### Overview of the calculated formation energy and volume per atom of crystals of space group I4/mmm

Calculations with PET-OMat-S, carried out in UPET 0.3.1, provided the formation energy and volume per atom of the 12 crystals of space group I4/mmm given in the table. Unlike the other columns, the mean atomic mass is not obtained from the calculations but from the formula of each crystal.

```
crystal	formation energy (eV/atom)	mean atomic mass (u)	volume per atom (Å³)
Ru2W	0.28	128.66	15.156
Cu2Ru	0.24	76.05	12.629
Ni2W	-0.02	100.41	12.486
Pd2Pt	-0.03	135.97	15.351
V2W	-0.05	95.24	14.298
CdCu2S2	-0.12	60.72	17.085
Mg2FeNi4RhC2	-0.17	46.62	11.398
Ti2TaNbCo12	-0.23	67.30	11.740
VNi3	-0.24	56.76	11.166
YPt2Sb2	-0.57	144.52	23.199
LaNi2As2	-0.83	81.23	17.410
Zr2TaC3	-0.84	66.57	12.366
```

Of the crystals listed, YPt2Sb2 has the largest volume per atom (23.199 Å³) and VNi3 the smallest volume per atom (11.166 Å³). Where the volume per atom is larger, the mean atomic mass is mostly higher too. An exception to this trend is CdCu2S2: its volume per atom is larger than that of Ni2W (17.085 Å³ vs 12.486 Å³), yet its mean atomic mass is lower (60.72 u vs 100.41 u).